The table holds calculated volume per atom and density of states near the Fermi level. It covers 8 crystals of four elements. The method is PBEsol, and the program is Quantum ESPRESSO.

\begin{tabular}{lrrr}
\hline
crystal & structure & volume per atom (Å³) & DOS within 0.2 eV of the Fermi level (states/eV per atom) \\
\hline
TaSiSnC & Pmn2\_1 & 15.34 & 0.5 \\
TaAlNiAg & F-43m & 14.79 & 0.5 \\
AlGa2AsN2 & P3m1 & 14.50 & 0.1 \\
Al4NiIrRu2 & R-3m & 12.83 & 0.2 \\
Ti3MoCN & Imm2 & 12.52 & 0.5 \\
NbWCO & P3m1 & 12.48 & 0.8 \\
SrHfCuO4 & I4mm & 12.13 & 0.1 \\
HfWCN & P3m1 & 11.01 & 0.4 \\
\hline
\end{tabular}

The volumes per atom and the densities of states near the Fermi level in this table are not clearly related. Ti3MoCN and NbWCO share almost the same volume per atom: 12.52 Å³ against 12.48 Å³. Their density of states near the Fermi level differs clearly: 0.5 states/eV per atom against 0.8 states/eV per atom.